For each of 12 films that contain sulfur, the table gives band gap and mean nearest-neighbour distance. These are AM05 results obtained with SIESTA 5.4.2.

```
crystal           crystal structure                     film  band gap (eV)  mean nearest-neighbour distance (Å)
KYS2(11-20)                    R-3m                    4.0 Å          3.184                                2.726
Na4SeS(101)                  P4/mmm                    7.7 Å          2.477                                2.842
Zn3Cd2S5(11-20)                 R3m                    7.8 Å          2.436                                2.342
ZnHgS2(11-20)                   R3m                    4.0 Å          2.315                                2.329
ZnCd2SeS2(11-20)               P3m1                    8.3 Å          1.976                                2.420
Hg2TeS(11-20)                   R3m                    4.4 Å          1.741                                2.562
Cd3TeSeS(010)                    Cm                    8.7 Å          1.676                                2.578
Cu3SO2(101)                       –    8 Å, S at the surface          0.000                                1.954
Al2Ni7S6(10-11)                   –  12 Å, Al at the surface          0.000                                2.225
Ni3S2(10-11)                      –  12 Å, Ni at the surface          0.000                                2.205
Ag3SO3(010)                       –    9 Å, S at the surface          0.000                                2.093
Ga2Ni7S6(10-11)                   –  12 Å, Ga at the surface          0.000                                2.278
```

Of the crystals listed, Na4SeS(101) has the largest mean nearest-neighbour distance and Cu3SO2(101) the smallest. Mean nearest-neighbour distance and band gap tend to rise together: where mean nearest-neighbour distance is larger, band gap is mostly larger. One exception: Cd3TeSeS(010), with mean nearest-neighbour distance 2.578 Å, has a band gap of 1.676 eV, while Zn3Cd2S5(11-20), with mean nearest-neighbour distance 2.342 Å, has 2.436 eV. So Cd3TeSeS(010) has the larger mean nearest-neighbour distance but its band gap is smaller. Compared with ZnHgS2(11-20), Hg2TeS(11-20) too has the larger mean nearest-neighbour distance (2.562 Å against 2.329 Å) but a band gap that is smaller (1.741 eV against 2.315 eV).